Computed energy above the bulk and minimum direct gap for a set of single layers that contain nitrogen

This section turns to 7 single layers that contain nitrogen, whose energy above the bulk and minimum direct gap were computed with LDA as implemented in SIESTA 5.4.2 and are listed in the table that follows.

```
crystal     energy above the bulk (J/m²)  minimum direct gap (eV)
Ta2PdBr3N3                         0.311                    0.928
ScNbBr2N2                          0.266                    0.696
ZrIN                               0.219                    1.194
Hf2BrN2Cl                          0.210                    2.385
ZrBrN                              0.226                    1.698
Ti2BrN2Cl                          0.222                    1.392
HfIN                               0.164                    2.088
```

Within this set, Hf2BrN2Cl has the largest minimum direct gap, at 2.385 eV, whereas ScNbBr2N2 has the smallest minimum direct gap, at 0.696 eV. In most cases, a crystal whose minimum direct gap is larger than that of another has the lower energy above the bulk of the two, though some pairs depart from this pattern. An exception can be seen in ZrBrN compared with ZrIN, since ZrBrN has a larger minimum direct gap (1.698 eV as opposed to 1.194 eV) but a higher energy above the bulk (0.226 J/m² as opposed to 0.219 J/m²).